Calculated formation energy and volume per atom of crystals that contain chlorine

The table lists formation energy and volume per atom for 9 crystals that contain chlorine, calculated with SevenNet-0 in SevenNet.

```
crystal              formation energy (eV/atom)  volume per atom (Å³)
Cs2HgPdI5Cl (Fmm2)                       -0.979                 43.26
Cs2CdPbBr5Cl (Pmmm)                      -1.404                 38.77
Cs2AgBiCl6 (Fm-3m)                       -1.436                 32.90
KNaCl2 (P4/mmm)                          -1.911                 28.35
Rb2LiInCl6 (R-3m)                        -1.708                 28.06
InAgPCl (P-6m2)                          -0.031                 26.53
AlAuAsCl (R3m)                           -0.415                 24.79
YClO (P4/nmm)                            -3.114                 17.37
Li4H3ClO3 (P2_1/m)                       -1.658                 11.37
```

Of all crystals here, InAgPCl has the highest formation energy and YClO the lowest. Sorting by the volume per atom leaves the formation energy without a clear pattern.